**Calculated transverse speed of sound, lattice parameter a and shear modulus of crystals with the cubic perovskite structure that contain oxygen**

The transverse speed of sound, lattice parameter a and shear modulus of 8 crystals with the cubic perovskite structure that contain oxygen are listed below. They were computed with SIESTA 5.4.2, using LDA.

```
crystal,transverse speed of sound (km/s),a (Å),shear modulus (GPa)
KTaO3,4.4,3.9479,139.57
NaTaO3,4.2,3.9135,123.61
LiTaO3,4.2,3.8966,114.58
BaMoO3,3.9,3.9909,114.22
BaSnO3,3.9,4.1118,108.53
CaNbO3,3.8,3.9560,70.06
TaAgO3,3.3,3.9159,101.29
TiBiO3,2.5,3.9023,54.54
```

For these crystals, the lattice parameter a and the shear modulus appear unrelated.